# Ionisation energy, electron affinity and minimum direct gap for a set of films that contain lead

This table gives calculated values of ionisation energy, electron affinity and minimum direct gap for 14 films that contain lead. The calculations were done with PBEsol in the unnamed plane-wave code.

\begin{tabular}{lrrrrr}
\hline
crystal & crystal structure & film & ionisation energy (eV) & electron affinity (eV) & minimum direct gap (eV) \\
\hline
Sn2PbSe3(001) & – & 9 Å, Sn at the surface & 4.330 & 4.08 & 0.26 \\
PbTe(11-20) & NiAs type & 13.5 Å & 4.350 & 3.95 & 0.58 \\
Pb4TeSe2S(110) & P4mm & 15.4 Å & 4.383 & 4.02 & 0.44 \\
GePb2C(11-20) & R3m & 4.0 Å & 4.475 & 3.99 & 0.50 \\
Sn2Pb3Te4Se(100) & I4mm & 8.9 Å & 4.540 & 4.11 & 0.48 \\
SiGe2Pb(100) & Pmn2\_1 & 8.4 Å & 4.693 & 4.52 & 0.31 \\
Pb5Te2Se2S(11-20) & R3m & 8.8 Å & 4.766 & 3.78 & 1.04 \\
GeSnPb3C3(11-20) & P3m1 & 7.9 Å & 4.772 & 4.41 & 0.37 \\
MgPbSe2(110) & – & 9 Å, Mg at the surface & 4.830 & 3.70 & 1.66 \\
SnPb3O6(11-20) & R-3 & 5.9 Å & 5.014 & 3.89 & 1.15 \\
Ba2SnPbO6(100) & – & 9 Å, O at the surface & 5.934 & 5.44 & 0.63 \\
Pb3O4(100) & Pbam & 13.6 Å & 6.054 & 4.84 & 1.46 \\
SrPbF4(110) & – & 8 Å, Pb at the surface & 6.170 & 1.78 & 5.18 \\
WPbO4(001) & I4\_1/a & 9.0 Å & 6.990 & 3.94 & 3.23 \\
\hline
\end{tabular}

Of the crystals in the table, WPbO4(001) has the highest ionisation energy, at 6.990 eV, and Sn2PbSe3(001) has the lowest, at 4.330 eV. In most cases, a crystal whose minimum direct gap is larger also has a higher ionisation energy. Compared with SiGe2Pb(100), PbTe(11-20) has the larger minimum direct gap (0.58 eV against 0.31 eV), yet its ionisation energy of 4.350 eV is lower than the 4.693 eV of SiGe2Pb(100). Comparing GePb2C(11-20) with GeSnPb3C3(11-20) gives another counter-example. Of the two, GePb2C(11-20) has the larger minimum direct gap, 0.50 eV rather than 0.37 eV, and yet the ionisation energy of GePb2C(11-20), 4.475 eV, is lower than the 4.772 eV found for GeSnPb3C3(11-20). The 4 crystals that contain oxygen have a mean ionisation energy of 5.998 eV, while the rest have a mean of 4.731 eV.